### Calculated surface energy and mean nearest-neighbour distance for films that contain zinc

The table below lists the surface energy and mean nearest-neighbour distance of 11 films that contain zinc. All values were calculated with MACE-MPA-0+D3(BJ) in MACE.

```
crystal           crystal structure    film  surface energy (J/m²)  mean nearest-neighbour distance (Å)
ZnHg4Te5(100)                 I-4m2   4.6 Å                    0.3                                2.733
ZnSe(110)               zinc blende  12.2 Å                    0.6                                2.428
Zn4CdSe5(100)                 I-4m2   4.1 Å                    0.4                                2.419
ZnS(110)                zinc blende   3.9 Å                    0.6                                2.264
Mg4ZnO5(110)                 I4/mmm   4.2 Å                    1.1                                2.112
Zn2NCl(010)                  Pna2_1  10.9 Å                    0.9                                2.002
ZnSn2O5(001)                   Cmcm   5.1 Å                    1.9                                1.988
Mg2ZnCdO4(11-20)                R3m   4.7 Å                    1.8                                1.967
ZnSnO3(001)                    C2/m   6.0 Å                    0.9                                1.960
MgZnCdO3(11-20)                P3m1   5.0 Å                    1.2                                1.958
MgZn2O3(010)                   Imm2   9.7 Å                    1.3                                1.941
```

Broadly, the surface energy moves against the mean nearest-neighbour distance: a larger mean nearest-neighbour distance mostly goes with a lower surface energy. One exception is ZnSn2O5(001). Its mean nearest-neighbour distance is larger than that of MgZnCdO3(11-20) (1.988 Å against 1.958 Å), yet its surface energy is higher (1.9 J/m² against 1.2 J/m²).